Computed ionisation energy and electron affinity of selected films with (010) faces

For each of 13 films with (010) faces, the table lists the ionisation energy and electron affinity. These are computed values, obtained with LAK as implemented in VASP 6.6.1. The calculations used structures that had first been relaxed with PBEsol.

| crystal | crystal structure | film | ionisation energy (eV) | electron affinity (eV) |
|---|---|---|---|---|
| GeSnTe2(010) | Cm | 4.3 Å | 4.27 | 3.7 |
| Ge2BiSbTe5(010) | Cm | 12.1 Å | 4.43 | 3.9 |
| Ge2SnTe2Se(010) | Cm | 8.4 Å | 4.43 | 3.9 |
| AlGa2N3(010) | Immm | 8.3 Å | 4.67 | 3.0 |
| TaNbAs2(010) | Imm2 | 3.4 Å | 4.94 | 4.9 |
| Ir2Se3(010) | Pbcn | 12.6 Å | 5.26 | 5.0 |
| AgBi2S3Cl(010) | P2_1/m | 7.9 Å | 5.39 | 4.1 |
| AgPS3(010) | C2/m | 10.1 Å | 5.59 | 3.7 |
| Al2GaInP4(010) | Cm | 7.9 Å | 5.96 | 4.0 |
| ZnGeN2(010) | Pna2_1 | 12.8 Å | 6.24 | 4.0 |
| PbF2(010) | Pnma | 3.9 Å | 7.13 | 2.1 |
| CsHClF(010) | Ima2 | 6.9 Å | 7.19 | 1.4 |
| SnSiO4(010) | Pc | 16.0 Å | 8.74 | 5.4 |

Of the crystals in the table, SnSiO4(010) has the highest ionisation energy (8.74 eV) and GeSnTe2(010) the lowest (4.27 eV). Knowing the ionisation energy of a crystal in this table tells little about its electron affinity. The 3 crystals that contain tellurium have a mean ionisation energy of 4.38 eV. For the others, the mean is 6.11 eV.